# Transverse speed of sound, density of states at the Fermi level and longitudinal speed of sound, computed for crystals of the Cu3Au type

The table lists transverse speed of sound, density of states at the Fermi level and longitudinal speed of sound for 6 crystals of the Cu3Au type. All values were calculated at the PBEsol level with the unnamed code.

| crystal | transverse speed of sound (km/s) | DOS at the Fermi level (states/eV per atom) | longitudinal speed of sound (km/s) |
|---|---|---|---|
| FeNi3 | 3.53 | 0.76 | 6.46 |
| MnNi3 | 3.50 | 1.06 | 6.28 |
| Ti3Au | 1.77 | 1.72 | 4.60 |
| Ti3Zn | 3.23 | 0.96 | 5.96 |
| Ti3Ag | 1.74 | 2.21 | 4.89 |
| Ni3Pt | 2.77 | 1.72 | 5.29 |

The data show a general tendency for transverse speed of sound to fall as density of states at the Fermi level rises. MnNi3 departs from the tendency relative to Ti3Zn: density of states at the Fermi level 1.06 states/eV per atom against 0.96 states/eV per atom, transverse speed of sound 3.50 km/s against 3.23 km/s. Its transverse speed of sound is thus higher although its density of states at the Fermi level is higher. The highest density of states at the Fermi level in the table is that of Ti3Ag (2.21 states/eV per atom), the lowest that of FeNi3 (0.76 states/eV per atom).